# Lattice parameter a and density of crystals with the wurtzite structure

This table covers lattice parameter a and density for 11 crystals with the wurtzite structure. The numbers come from calculations. They were run in VASP with SCAN+rVV10. The mean atomic mass comes straight from the chemical formula. It is not part of the calculations.

```
crystal   a (Å)  density (g/cm³)  mean atomic mass (u)
AsS      4.6279             3.79                  53.5
MnO      3.4035             4.39                  35.5
CdSe     4.3142             5.59                  95.7
InAs     4.2796             5.63                  94.9
ZnO      3.2301             5.76                  40.7
CdTe     4.5767             5.79                 120.0
GaN      3.1836             6.12                  41.9
CdO      3.6255             6.56                  64.2
HgS      4.1622             7.58                 116.3
HgSe     4.3357             8.04                 139.8
HgTe     4.5626             8.06                 164.1
```

The lattice parameter a and the mean atomic mass tend to rise together. A larger lattice parameter a usually comes with a higher mean atomic mass. Some crystals may not follow. AsS and HgS break this trend. AsS has the larger lattice parameter a of the two, 4.6279 Å against 4.1622 Å. Yet its mean atomic mass is lower: 53.5 u against 116.3 u. MnO and GaN likewise go against the tendency. The lattice parameter a of MnO is 3.4035 Å, and that of GaN is 3.1836 Å. The larger lattice parameter a belongs to MnO. Even so, MnO has the lower mean atomic mass. Its value is 35.5 u, compared with 41.9 u for GaN.